Results for crystals that contain antimony: formation energy and effective hole mass

Using VASP with PBEsol, we computed the formation energy and effective hole mass of 14 crystals that contain antimony. The table gives the values.

```
crystal	structure	formation energy (eV/atom)	hole mass (mₑ)
K3SbO4	I-43m	-1.560	3.760
Ba2BiSbCl2O4	Amm2	-2.156	3.088
Ba4Y2ScSbSe10	Cm	-1.721	1.852
Sb4SeS3I4	Pm	-0.421	0.814
K5Ba2Sb3	I4/mmm	-0.583	0.542
Sb2TeS2	I4_1md	-0.046	0.538
Al5SbAs4	Cm	-0.355	0.369
Bi3SbTe3S3	Cm	-0.221	0.305
LiSbS2	R3m	-0.563	0.281
Al12BiSb2As3P6	P1	-0.347	0.235
Al4BSbAs4	Imm2	-0.220	0.217
Al5InSb2As4	Pm	-0.256	0.174
Al4Sb3As	P-43m	-0.168	0.174
Al2InSb3	P3m1	-0.086	0.113
```

- Of the crystals in the table, K3SbO4 had the largest effective hole mass (3.760 mₑ) and Al2InSb3 the smallest effective hole mass (0.113 mₑ).
- The effective hole mass and the formation energy mostly moved in opposite directions: where the effective hole mass was larger, the formation energy was usually lower.
- Sb2TeS2 and Al5InSb2As4 went against the tendency. The effective hole mass was larger for Sb2TeS2 (0.538 mₑ) than for Al5InSb2As4 (0.174 mₑ), while the formation energy of Sb2TeS2 (-0.046 eV/atom) was higher than that of Al5InSb2As4 (-0.256 eV/atom).
- For the 3 crystals that contain barium, the mean effective hole mass came to 1.827 mₑ, compared with 0.635 mₑ for the others.